## Computed transverse speed of sound, elastic constant C33, minimum optical phonon frequency and shear modulus for crystals of space group I-42d

The table lists the transverse speed of sound, elastic constant C33, minimum optical phonon frequency and shear modulus of 15 crystals of space group I-42d, which we calculate with PET-MAD-S 1.6 in UPET.

| crystal | transverse speed of sound (km/s) | C33 (GPa) | min. optical phonon at Γ (cm⁻¹) | shear modulus (GPa) |
|---|---|---|---|---|
| ScCuTe2 | 1.20 | 51 | 45 | 7.22 |
| TlAgSe2 | 1.29 | 56 | 22 | 11.16 |
| AgInTe2 | 1.36 | 48 | 27 | 10.79 |
| TlCuTe2 | 1.62 | 59 | 44 | 18.23 |
| ZnSnSb2 | 2.07 | 66 | 57 | 24.22 |
| LiGaSe2 | 2.10 | 55 | 73 | 18.39 |
| CaLa2Se4 | 2.28 | 101 | 68 | 29.47 |
| In2AsP | 2.28 | 83 | 60 | 26.90 |
| Ga2GeTe | 2.35 | 83 | 64 | 29.47 |
| ZnSnAs2 | 2.44 | 87 | 72 | 32.68 |
| CuSiP2 | 2.69 | 123 | 115 | 26.11 |
| Hf2GeN4 | 3.30 | 324 | 89 | 99.88 |
| Hf2SiN4 | 3.40 | 345 | 100 | 99.22 |
| AgBO2 | 3.55 | 269 | 107 | 85.65 |
| Zr2SiN4 | 4.09 | 328 | 134 | 84.30 |

- The data show a broad trend in which the minimum optical phonon frequency is higher where the transverse speed of sound is higher.
- The tendency does not hold for Ga2GeTe and LiGaSe2. With a transverse speed of sound of 2.35 km/s, Ga2GeTe exceeds LiGaSe2 (2.10 km/s) in this respect, but its minimum optical phonon frequency of 64 cm⁻¹ is lower than that of LiGaSe2, which is 73 cm⁻¹.
- The comparison of AgInTe2 with ScCuTe2 yields another exception. Here AgInTe2 shows the higher transverse speed of sound, 1.36 km/s against 1.20 km/s, and nonetheless its minimum optical phonon frequency is lower, 27 cm⁻¹ against 45 cm⁻¹.
- The mean minimum optical phonon frequency is 116 cm⁻¹ among the 3 crystals that contain silicon and 61 cm⁻¹ among the others.
- Of all crystals listed, Zr2SiN4 shows the highest minimum optical phonon frequency, at 134 cm⁻¹, while TlAgSe2 shows the lowest, at 22 cm⁻¹.